## Calculated density of states near the Fermi level and Fermi velocity of crystals of space group P4/mmm

The table gives density of states near the Fermi level and Fermi velocity for 13 crystals of space group P4/mmm, calculated with PBE in Quantum ESPRESSO. Geometries come from an earlier relaxation with PBEsol. The column of mean atomic mass needs no calculation, only the formula.

```
crystal  DOS within 0.2 eV of the Fermi level (states/eV per atom)  mean Fermi velocity (×10⁵ m/s)  mean atomic mass (u)
Al2Cu                                                          0.3                           10.81                 39.17
Ta2CN                                                          0.4                            9.68                 96.98
YHfN2                                                          0.2                            9.38                 73.85
HfTaC2                                                         0.3                            8.01                 95.87
Ti2CN                                                          0.3                            6.09                 30.44
TaIr2Mo                                                        0.7                            5.82                165.34
Al2NiRu                                                        0.3                            5.35                 53.43
Al2CoCu                                                        0.5                            4.36                 44.11
CoPdSi2                                                        0.6                            4.30                 55.38
TiNiSi2                                                        0.5                            4.22                 40.68
CoPt                                                           1.1                            3.96                127.01
FeNiPt2                                                        0.8                            3.71                126.17
Ti2AlPt                                                        1.1                            3.13                 79.45
```

On the whole, the density of states near the Fermi level is lower where the Fermi velocity is higher. One exception: Ta2CN has a higher Fermi velocity than Ti2CN, 9.68 ×10⁵ m/s against 6.09 ×10⁵ m/s, but a higher density of states near the Fermi level, 0.4 states/eV per atom against 0.3 states/eV per atom. The lowest Fermi velocity is that of Ti2AlPt, 3.13 ×10⁵ m/s. The highest is that of Al2Cu, 10.81 ×10⁵ m/s.